Volume per atom, band gap and density of crystals of space group P-31m that contain sulfur

The table below lists volume per atom, band gap and density for 6 crystals of space group P-31m that contain sulfur, calculated with PBE in VASP. Mean atomic mass comes directly from the chemical formula, not from the calculations.

| crystal | mean atomic mass (u) | volume per atom (Å³) | band gap (eV) | density (g/cm³) |
|---|---|---|---|---|
| V2MoS6 | 43 | 20.15 | 0.00 | 3.572 |
| Be6S | 12 | 10.38 | 0.00 | 1.968 |
| MgSn3S6 | 57 | 24.62 | 0.26 | 3.863 |
| Zr2HfS6 | 61 | 25.22 | 1.16 | 4.048 |
| PdPt2S6 | 77 | 23.19 | 1.17 | 5.481 |
| ZrHf2S6 | 71 | 25.07 | 1.33 | 4.714 |

Band gap generally follows mean atomic mass: crystals whose mean atomic mass is higher mostly have a larger band gap. An exception: PdPt2S6 has a mean atomic mass of 77 u against 71 u for ZrHf2S6, so the higher value, but a band gap of 1.17 eV against 1.33 eV, which is smaller. Band gaps from PBE are typically underestimated relative to measurement.